### Crystals of space group F-43m compared by effective electron mass, Young's modulus and elastic constant C44

Below are the effective electron mass, Young's modulus and elastic constant C44 of 19 crystals of space group F-43m. Each value comes from a PBEsol calculation carried out in GPAW 26.7.0.

```
crystal    electron mass (mₑ)  Young's modulus (GPa)  C44 (GPa)
KBaNbPbO6               0.287                  210.4      73.04
ZnTeO4                  0.293                   23.1      13.48
Si7GeC8                 0.309                  422.4     232.43
CsRbSnBr6               0.321                   16.3       8.18
Mg4ZrSnO8               0.325                  167.7      88.54
Si7SnC8                 0.375                  385.5     208.12
CsNaGeCl6               0.461                   20.0       6.22
SiGeO4                  0.471                  106.9      60.45
SnSiO4                  0.475                   62.6      35.55
Si7PbC8                 0.512                  365.6     193.10
SiCO4                   0.630                  181.7      96.30
HfGeO4                  0.761                   50.9      24.01
MgAl4PbO8               1.832                  125.6      49.12
CsKPtF6                 2.276                   21.9       8.06
CsKPdF6                 2.665                   19.5       7.52
CsRbMnH6                2.799                   16.2       6.06
CsKMnH6                 2.912                   15.7       5.38
CsKNiF6                 3.632                   20.1       6.70
CsRbNiF6                3.928                   23.9      10.39
```

On the whole, the elastic constant C44 is higher where the Young's modulus is higher, although the rule is not strict. CsKNiF6 and CsRbSnBr6 provide a counterexample. The Young's modulus of CsKNiF6 is higher (20.1 GPa against 16.3 GPa), but the elastic constant C44 of CsKNiF6 is lower (6.70 GPa against 8.18 GPa). The Young's modulus falls step by step along Si7GeC8 422.4 GPa, Si7SnC8 385.5 GPa, Si7PbC8 365.6 GPa, where one element is replaced by the next one down its group. Averaged over the 4 crystals that contain carbon, the Young's modulus comes to 338.8 GPa. For the remaining crystals the mean is 60.1 GPa. At 422.4 GPa, the Young's modulus of Si7GeC8 is the highest in the table. At the other end stands CsKMnH6, whose Young's modulus of 15.7 GPa is the lowest.